## Calculated lattice parameter a, band gap and lattice parameter b, crystals of space group P2_1/m

The table lists lattice parameter a, band gap and lattice parameter b for 11 crystals of space group P2_1/m. I calculated all values with rVV10 in VASP.

| crystal | a (Å) | band gap (eV) | b (Å) |
|---|---|---|---|
| NbMoTe4 | 6.6388 | 0.0 | 3.5855 |
| SnSeS | 5.9688 | 0.5 | 3.8456 |
| ThSe3 | 5.8190 | 0.9 | 4.2857 |
| ReWTeS3 | 5.7611 | 0.0 | 3.2569 |
| WMoTeS3 | 5.6969 | 0.5 | 3.3075 |
| ThS3 | 5.5028 | 1.8 | 4.2003 |
| ZrS3 | 5.1872 | 1.2 | 3.6749 |
| TiS3 | 5.0425 | 0.3 | 3.4416 |
| Al2Cu | 4.6160 | 0.0 | 2.8712 |
| Ge2TeS | 4.4994 | 0.2 | 4.0369 |
| Al2Ni | 4.4790 | 0.0 | 2.7998 |

Where the band gap is larger, the lattice parameter b is mostly larger as well. One exception: WMoTeS3 has a larger band gap than Ge2TeS, 0.5 eV against 0.2 eV, but its lattice parameter b is smaller, 3.3075 Å against 4.0369 Å.